Listed below are the density of states near the Fermi level and Fermi velocity of 12 crystals that contain phosphorus. The numbers come from calculations with PBEsol as the method and FLEUR as the code. All calculations start from structures that were relaxed earlier with r2SCAN. Mean atomic masses were worked out from the formulas and do not depend on the method of calculation.

| crystal | DOS within 0.2 eV of the Fermi level (states/eV per atom) | mean Fermi velocity (×10⁵ m/s) | mean atomic mass (u) |
|---|---|---|---|
| MgGeP2 (R-3m) | 0.49 | 5.6 | 39.7 |
| GaP (WC type) | 0.39 | 10.6 | 50.3 |
| AlP (rock salt) | 0.33 | 6.6 | 29.0 |
| Sc2PSe (R-3m) | 0.40 | 5.5 | 50.0 |
| MoP (rock salt) | 1.25 | 3.8 | 63.5 |
| CoP (WC type) | 0.73 | 3.9 | 45.0 |
| GaInSbP (P4mm) | 0.36 | 8.3 | 84.3 |
| BP (rock salt) | 0.38 | 11.0 | 20.9 |
| MoP2 (P6/mmm) | 0.60 | 5.6 | 52.6 |
| GaP (NiAs type) | 0.37 | 7.3 | 50.3 |
| Ru2P (antifluorite) | 1.26 | 4.9 | 77.7 |
| MoP (WC type) | 0.41 | 6.0 | 63.5 |

Of all crystals in the table, Ru2P has the highest density of states near the Fermi level, at 1.26 states/eV per atom, and AlP the lowest, at 0.33 states/eV per atom. In most pairs of crystals, the one with the higher Fermi velocity has the lower density of states near the Fermi level. Compare GaP (WC type) with AlP: although GaP (WC type) has the higher Fermi velocity, 10.6 ×10⁵ m/s as opposed to 6.6 ×10⁵ m/s, its density of states near the Fermi level (0.39 states/eV per atom) is higher than that of AlP (0.33 states/eV per atom).